### Survey of effective hole mass and minimum direct gap across crystals that contain silicon

The effective hole mass and minimum direct gap tabulated here were calculated for 11 crystals that contain silicon. The calculations used RPBE and were run in SIESTA. The geometries used here are not relaxed with the same method as the properties. They come from an earlier relaxation with PBEsol. The mean atomic mass is not a calculated result but follows directly from the chemical formula.

```
crystal            mean atomic mass (u)  hole mass (mₑ)  minimum direct gap (eV)
HfSiC2 (P3m1)                      57.6           1.358                     0.95
Si2Ge3Sn (I-4m2)                   65.5           0.093                     0.36
ZrSiC2 (P3m1)                      35.8           0.827                     0.78
Si3GeO8 (P3)                       23.7           1.886                     5.02
Si9Ge5 (R3m)                       44.0           0.183                     0.98
Hf3Si2GeN8 (Pm)                    55.5           1.585                     2.13
HfSiO4 (I4_1/amd)                  45.1           2.286                     5.79
Si3GeO8 (C2)                       23.7           2.463                     4.85
SnSiO4 (P2_1)                      35.1           4.667                     2.69
SnSiO4 (I4_1/amd)                  35.1           2.328                     2.17
Si11Ge (Cm)                        31.8           0.252                     0.74
```

At 4.667 mₑ, the effective hole mass of SnSiO4 (P2_1) exceeds that of every other entry, and at 0.093 mₑ, the effective hole mass of Si2Ge3Sn is below all the rest. As a rule, though not without exceptions, the crystals with a larger minimum direct gap are also those with a larger effective hole mass. One departure from the trend involves HfSiO4 and SnSiO4 (P2_1). The minimum direct gap is 5.79 eV for HfSiO4 and 2.69 eV for SnSiO4 (P2_1), whereas the effective hole mass is 2.286 mₑ and 4.667 mₑ respectively, so the effective hole mass of HfSiO4 is smaller despite its larger minimum direct gap. Splitting the table, the 5 entries that contain oxygen average 2.726 mₑ in effective hole mass, compared with 0.716 mₑ for the others.